## Point defects in crystals that contain tellurium compared by change in volume per atom and distance to the site's neighbours

The table lists change in volume per atom and distance to the site's neighbours for 8 point defects in crystals that contain tellurium. All values were calculated with PBEsol in SIESTA 5.4.2.

| crystal | crystal structure | defect | change in volume (%) | mean distance to neighbours (Å) |
|---|---|---|---|---|
| GaInTe2 | I4/mcm | I-doped, cell of 32 atoms | 1.7 | 2.8151 |
| HgTe | zinc blende | Ca-doped, cell of 32 atoms | 1.4 | 3.0110 |
| Zn2TeS | P3m1 | 6.25% Al | 1.2 | 2.6311 |
| Sn2TeS3 | Ima2 | 8.33% Cl | 0.7 | 2.8090 |
| ZnCd2Te3 | P3m1 | Ga-doped, cell of 24 atoms | 0.2 | 2.7735 |
| Zn4Te2SeS | P3m1 | B-doped, cell of 32 atoms | -1.9 | 2.2568 |
| PtBiTe | P2_13 | 25% W | -1.9 | 2.5182 |
| TlCu2Te2 | I4/mmm | 25% Ni | -2.4 | 2.6265 |

Crystals with a larger distance to the site's neighbours tend to have a larger change in volume per atom. TlCu2Te2 with 25% Ni and B-doped Zn4Te2SeS go against this. TlCu2Te2 with 25% Ni has the larger distance to the site's neighbours (2.6265 Å against 2.2568 Å) but the smaller change in volume per atom (-2.4 % against -1.9 %).